# Ionisation energy, minimum direct gap, mean nearest-neighbour distance and electron affinity of films with (110) faces

Using PBE in the unnamed code, we calculated the ionisation energy, minimum direct gap, mean nearest-neighbour distance and electron affinity of 11 films with (110) faces, and the results are listed below.

| crystal | crystal structure | film | ionisation energy (eV) | minimum direct gap (eV) | mean nearest-neighbour distance (Å) | electron affinity (eV) |
|---|---|---|---|---|---|---|
| SiO2(110) | rutile | 12.0 Å | 7.96 | 3.93 | 1.7386 | 4.03 |
| HfSiO4(110) | I4_1/amd | 7.0 Å | 7.82 | 4.21 | 1.7311 | 3.61 |
| AlN(110) | zinc blende | 18.6 Å | 5.64 | 2.89 | 1.8811 | 2.90 |
| AlB2P3(110) | Cmc2_1 | 10.3 Å | 5.15 | 1.60 | 2.0190 | 4.11 |
| Si2GeC(110) | Pmc2_1 | 12.0 Å | 4.93 | 0.96 | 2.0008 | 4.08 |
| Ga5Sb3As2(110) | – | 11 Å, As at the surface | 4.62 | 0.45 | 2.5894 | 4.26 |
| ReMoTe2S2(110) | Imm2 | 10.2 Å | 4.62 | 0.33 | 2.4743 | 4.41 |
| GaSb(110) | zinc blende | 11.0 Å | 4.50 | 0.63 | 2.6756 | 4.06 |
| SnPb3Te3Se(110) | P4/mmm | 16.1 Å | 4.19 | 0.19 | 3.0877 | 4.00 |
| NaLaO2(110) | I4_1/amd | 8.5 Å | 3.38 | 1.71 | 2.2981 | 1.69 |
| Y2Sc3N5(110) | I4/mmm | 9.4 Å | 3.23 | 0.15 | 2.2366 | 3.07 |

For mean nearest-neighbour distance, the extremes are SnPb3Te3Se(110) (3.0877 Å), with the largest value, and HfSiO4(110) (1.7311 Å), with the smallest value. Crystals with a larger mean nearest-neighbour distance tend to have a smaller minimum direct gap, though there are exceptions. Exceptions exist. Take GaSb(110): its mean nearest-neighbour distance, 2.6756 Å, is larger than that of Y2Sc3N5(110), 2.2366 Å. Yet its minimum direct gap, 0.63 eV, is larger than that of Y2Sc3N5(110), 0.15 eV.